**A table of minimum direct gaps for crystals of space group P-43m**

This table brings together 8 crystals of space group P-43m and their minimum direct gaps. The numbers come from HSE06@PBE calculations run in GPAW 26.7.0. The atomic positions and cell shapes were relaxed in advance, using PBE. The mean atomic mass is not a result of the calculations. It follows directly from the formula.

```
crystal	minimum direct gap (eV)	mean atomic mass (u)
Cs4SnS4	3.2	86.51
Hf3SnO8	5.5	65.18
Na3CaYSe4	3.5	57.09
Al3BAs4	1.8	48.93
NaLi4Ag3S4	2.1	41.88
Mg3CdS4	3.6	39.20
Li7AgO4	4.0	18.37
Si3C5	2.3	18.04
```

No crystal here goes above the minimum direct gap of Hf3SnO8, which is 5.5 eV, or below that of Al3BAs4, which is 1.8 eV. The mean atomic mass does not follow the minimum direct gap in any obvious way across this set of crystals.